For 6 crystals of space group P3m1 that contain selenium I calculated the maximum zone-centre phonon frequency without LO shift, lattice parameter a and formation energy with LDA, running the calculations in GPAW 26.7.0. The table lists the results.

| crystal | max. phonon at Γ, no LO shift (cm⁻¹) | a (Å) | formation energy (eV/atom) |
|---|---|---|---|
| LiBSe2 | 802.5 | 3.4996 | −0.31 |
| CuBSe2 | 669.3 | 3.5470 | 0.09 |
| HfSeS | 305.7 | 3.6142 | −1.52 |
| ZnBeTeSe | 523.0 | 3.9148 | −0.53 |
| Mg3SeS2 | 378.8 | 4.0163 | −1.42 |
| Hg3SeS2 | 281.0 | 4.1738 | −0.26 |

The lattice parameter a is largest for Hg3SeS2, at 4.1738 Å, and smallest for LiBSe2, at 3.4996 Å. Most crystals with a higher maximum zone-centre phonon frequency without LO shift come out with a smaller lattice parameter a.

ZnBeTeSe has a higher maximum zone-centre phonon frequency without LO shift than HfSeS (523.0 cm⁻¹ against 305.7 cm⁻¹), yet its lattice parameter a is larger (3.9148 Å against 3.6142 Å). For the 3 crystals that contain sulfur, the lattice parameter a averages 3.9348 Å, against 3.6538 Å for the remaining ones.